The table below lists the gap between filled and empty levels, maximum shift of a host atom and defect formation energy I have calculated so far for 15 point defects in crystals that contain carbon, using PBEsol in the unnamed plane-wave code.

| crystal | crystal structure | defect | gap between filled and empty levels (eV) | max. shift of a host atom (Å) | defect formation energy (eV) |
|---|---|---|---|---|---|
| Si2C3 | R3m | Si vacancy (site 1 of 4), cell of 39 atoms | 0.00 | 0.12 | 6.006 |
| SiC | P6_3mc | Si vacancy (site 1 of 3), cell of 47 atoms | 0.46 | 0.32 | 7.226 |
| In2CS | P3m1 | S vacancy, cell of 35 atoms | 0.05 | 0.29 | 2.394 |
| Ag2CO3 | P2_1/m | O vacancy (3-fold site), cell of 35 atoms | 0.87 | 0.42 | 3.791 |
| Nb2CO | Imm2 | O vacancy, cell of 35 atoms | 0.00 | 0.02 | 5.477 |
| GeC3 | P-4m2 | C vacancy (next to 2 C), cell of 31 atoms | 0.00 | 0.33 | -0.524 |
| Si4SnC5 | Cm | F interstitial, cell of 31 atoms | 0.00 | 0.14 | 1.190 |
| Si4GeSnC4 | I-4 | Si vacancy, cell of 39 atoms | 0.49 | 1.92 | 3.557 |
| HfSiC2 | Cm | Hf-on-Si antisite (site 3 of 4), cell of 32 atoms | 0.61 | 0.28 | -0.515 |
| B4C | R-3m | B vacancy (next to 5 B and 1 C), cell of 59 atoms | 0.05 | 0.24 | 4.584 |
| Si3CO8 | C2 | O vacancy (site 2 of 4), cell of 23 atoms | 5.56 | 0.64 | 4.593 |
| Si6GeSn3C2 | P3 | Si vacancy (site 2 of 2), cell of 35 atoms | 0.00 | 0.43 | 3.027 |
| Al2TeC | R3m | O interstitial, cell of 65 atoms | 0.10 | 0.54 | -2.587 |
| C | diamond | C vacancy, cell of 53 atoms | 0.00 | 0.12 | 6.229 |
| Y2CN2O2 | P6_3/mmc | C vacancy, cell of 41 atoms | 0.94 | 0.60 | 3.478 |

I see a general tendency for a larger maximum shift of a host atom to go with a larger gap between filled and empty levels. I note an exception in the Si vacancy in Si6GeSn3C2 compared with the Hf-on-Si antisite in HfSiC2: its maximum shift of a host atom is larger (0.43 Å versus 0.28 Å), while its gap between filled and empty levels is smaller (0.00 eV versus 0.61 eV). Among the crystals that contain oxygen, 4 in all, the gap between filled and empty levels averages 1.84 eV, against 0.16 eV for the others.

All defects I consider are neutral. Their energies refer to atoms exchanged with the pure elements.